This entry records calculated electron affinity, minimum direct gap and ionisation energy for 6 films with (100) faces. All values were obtained with optB88-vdW as implemented in SIESTA 5.4.2. All calculations start from geometries relaxed with PBE.

| crystal | crystal structure | film | electron affinity (eV) | minimum direct gap (eV) | ionisation energy (eV) |
|---|---|---|---|---|---|
| HfGeO4(100) | Cmmm | 6.6 Å | 6.8 | 1.402 | 8.21 |
| SiGeO4(100) | Cmmm | 9.2 Å | 5.9 | 2.087 | 7.95 |
| Si2CN4(100) | Aea2 | 11.1 Å | 3.1 | 3.724 | 6.73 |
| BaLaGaO4(100) | I4mm | 6.0 Å | 2.9 | 1.374 | 3.99 |
| HfO2(100) | P4_2/nmc | 5.4 Å | 2.4 | 2.667 | 5.02 |
| SrCaH4(100) | Pmn2_1 | 3.7 Å | 1.6 | 3.552 | 5.15 |

In most cases, a crystal with a higher ionisation energy also has a larger electron affinity. SrCaH4(100) and BaLaGaO4(100) run against this tendency. SrCaH4(100) has the higher ionisation energy of the two (5.15 eV against 3.99 eV), yet its electron affinity is smaller (1.6 eV against 2.9 eV). The ionisation energy ranges from 3.99 eV for BaLaGaO4(100) to 8.21 eV for HfGeO4(100).